Here are 8 point defects in crystals that contain oxygen with their gap between filled and empty levels and defect formation energy. Every value comes from a PBE calculation in VASP 6.6.1.

```
crystal,crystal structure,defect,gap between filled and empty levels (eV),defect formation energy (eV)
HfTiSi2O8,Cmmm,"O interstitial, cell of 25 atoms",1.87,1.7
AlGaIn2O6,P-6m2,"Al-on-Ga antisite, cell of 40 atoms",1.71,-2.8
Mg3Zn4O7,R3m,"Mg-on-Zn antisite (site 4 of 4), cell of 42 atoms",1.35,-2.4
SrTiO3,cubic perovskite,"H interstitial, cell of 41 atoms",0.53,3.4
ScAl2GaO6,R3,"Sc vacancy, cell of 39 atoms",0.00,12.4
GaAgO2,P6_3/mmc,"Ga interstitial, cell of 33 atoms",0.00,2.4
Mg2SiO4,spinel,"Si vacancy, cell of 55 atoms",0.00,15.7
Al2O3,R-3,"Al vacancy (site 1 of 3), cell of 39 atoms",0.00,11.9
```

A higher defect formation energy usually comes with a smaller gap between filled and empty levels here, with some exceptions. Compare the O interstitial in HfTiSi2O8 and the Al-on-Ga antisite in AlGaIn2O6. The defect formation energy of the O interstitial in HfTiSi2O8 is higher (1.7 eV against -2.8 eV), but its gap between filled and empty levels is larger (1.87 eV against 1.71 eV).

These are neutral defects. The energies assume that atoms are exchanged with the pure elements.